## Table of lattice parameter a and minimum direct gap for crystals of space group P4/mmm that contain fluorine

The table listed the lattice parameter a and minimum direct gap of 10 crystals of space group P4/mmm that contain fluorine, calculated with rev-vdW-DF2 in VASP.

```
crystal,a (Å),minimum direct gap (eV)
Cs2CdCl2F2,4.753,3.653
K2CdI2F2,4.683,2.533
Rb2CdCl2F2,4.590,3.745
K2CdBr2F2,4.566,3.220
K2CdCl2F2,4.490,3.858
Na2CdCl2F2,4.353,3.689
Li2MgCdF6,4.185,4.884
Li2MgZnF6,3.942,5.557
ZnSiF6,3.741,2.882
MgSiF6,3.697,1.953
```

The minimum direct gap of a crystal here gave no useful indication of its lattice parameter a. The calculations did not settle whether each of these crystals can be made. Some of them exist only on paper.